For 9 crystals of space group R-3m, the table gives the elastic constant C11, bulk modulus, shear modulus and elastic constant C13 as obtained from LDA calculations carried out with CP2K.

```json
[
  {"crystal": "GaAlN2", "C11 (GPa)": 567.8, "bulk modulus (GPa)": 256.5, "shear modulus (GPa)": 190, "C13 (GPa)": 77},
  {"crystal": "Si3C", "C11 (GPa)": 264.9, "bulk modulus (GPa)": 131.6, "shear modulus (GPa)": 52, "C13 (GPa)": 58},
  {"crystal": "As3P", "C11 (GPa)": 156.2, "bulk modulus (GPa)": 62.8, "shear modulus (GPa)": 45, "C13 (GPa)": 35},
  {"crystal": "CaGe2", "C11 (GPa)": 112.2, "bulk modulus (GPa)": 57.1, "shear modulus (GPa)": 38, "C13 (GPa)": 33},
  {"crystal": "ZnGeSe2", "C11 (GPa)": 124.7, "bulk modulus (GPa)": 77.4, "shear modulus (GPa)": 35, "C13 (GPa)": 56},
  {"crystal": "Sb2Te3", "C11 (GPa)": 85.3, "bulk modulus (GPa)": 42.7, "shear modulus (GPa)": 26, "C13 (GPa)": 30},
  {"crystal": "Cs2CdS2O6", "C11 (GPa)": 113.4, "bulk modulus (GPa)": 49.1, "shear modulus (GPa)": 23, "C13 (GPa)": 29},
  {"crystal": "GeBi2Te2Se2", "C11 (GPa)": 79.4, "bulk modulus (GPa)": 54.1, "shear modulus (GPa)": 21, "C13 (GPa)": 48},
  {"crystal": "La2GeBr2", "C11 (GPa)": 74.2, "bulk modulus (GPa)": 29.4, "shear modulus (GPa)": 16, "C13 (GPa)": 16}
]
```

If the crystals are compared in pairs, the one with the higher bulk modulus mostly has the higher elastic constant C13 too. As3P and GeBi2Te2Se2 show that the rule can fail. The bulk modulus is higher for As3P (62.8 GPa) than for GeBi2Te2Se2 (54.1 GPa), whereas the elastic constant C13 is lower for As3P (35 GPa) than for GeBi2Te2Se2 (48 GPa).